## Band gap and surface energy of films that contain nitrogen

PBE+D3(BJ) calculations in SIESTA gave the band gap and surface energy listed here for 6 films that contain nitrogen.

| crystal | crystal structure | film | band gap (eV) | surface energy (J/m²) |
|---|---|---|---|---|
| Si3N4(0001) | P6_3/m | 4.4 Å | 1.117 | 3.3 |
| CaGeN2(110) | I-42d | 5.7 Å | 1.587 | 1.7 |
| Sn3N4(0001) | P6_3/m | 5.2 Å | 0.000 | 1.7 |
| MgSnN2(11-20) | R3m | 3.4 Å | 1.202 | 1.4 |
| LuCuIN(11-20) | P3m1 | 5.6 Å | 0.946 | 1.1 |
| Al2PN(11-20) | R3m | 6.9 Å | 1.441 | 0.9 |

The largest band gap belongs to CaGeN2(110) (1.587 eV), the smallest to Sn3N4(0001) (0.000 eV). In this table, band gap and surface energy show no clear relation.